**On the density and volume per atom of crystals of space group Cccm**

In this table you will find 7 crystals of space group Cccm. I computed their density and volume per atom with PBE, running VASP. I have included the mean atomic mass, but it was not calculated in the same sense as the other columns. It comes from the formula alone.

```
crystal  mean atomic mass (u)  density (g/cm³)  volume per atom (Å³)
CuO                     39.77              5.9                  11.2
SnTe                   123.16              4.8                  42.4
TaH                     90.98             14.6                  10.4
B                       10.81              2.2                   8.0
ZrH                     46.12              5.8                  13.1
Ge                      72.63              4.6                  26.3
ZrF                     55.11              5.6                  16.2
```

If there is a connection between volume per atom and density in these crystals, the table does not show it clearly. Density is the mean atomic mass divided by the volume per atom. With the mass in u and the volume in Å³, I multiply by 1.6605 to get g/cm³. If we sort the table by density, B comes at one end with 2.2 g/cm³ and TaH at the other with 14.6 g/cm³.